The degree of spin polarisation near the Fermi level and density of states near the Fermi level in this table belong to 12 crystals of space group P4/mmm and result from calculations with LDA in CP2K 2026.2. Before these calculations, another method, PBEsol, relaxed the structures.

\begin{tabular}{lrr}
\hline
crystal & degree of spin polarisation (\%) & DOS within 0.2 eV of the Fermi level (states/eV per atom) \\
\hline
MgCoO2 & 75 & 0.72 \\
Fe2CoNi & 74 & 1.16 \\
MgFeO2 & 59 & 0.42 \\
GaFe6Sn & 55 & 0.53 \\
Mn2ZnAl & 53 & 0.70 \\
MnFe3N & 35 & 1.00 \\
La2NiGeO6 & 29 & 0.13 \\
GaFe2Co3 & 22 & 0.45 \\
Y2NiSnO6 & 15 & 0.20 \\
La2TiNiO6 & 4 & 0.19 \\
Fe2SnPbO6 & 4 & 0.39 \\
La2AlNiO6 & 1 & 0.10 \\
\hline
\end{tabular}

- The density of states near the Fermi level is highest for Fe2CoNi, at 1.16 states/eV per atom, and lowest for La2AlNiO6, at 0.10 states/eV per atom.
- In general, a higher density of states near the Fermi level goes with a higher degree of spin polarisation near the Fermi level in this table.
- The tendency breaks for MnFe3N and MgFeO2. With 1.00 states/eV per atom against 0.42 states/eV per atom, the density of states near the Fermi level of MnFe3N is higher, yet its degree of spin polarisation near the Fermi level (35 %) is lower than that of MgFeO2 (59 %).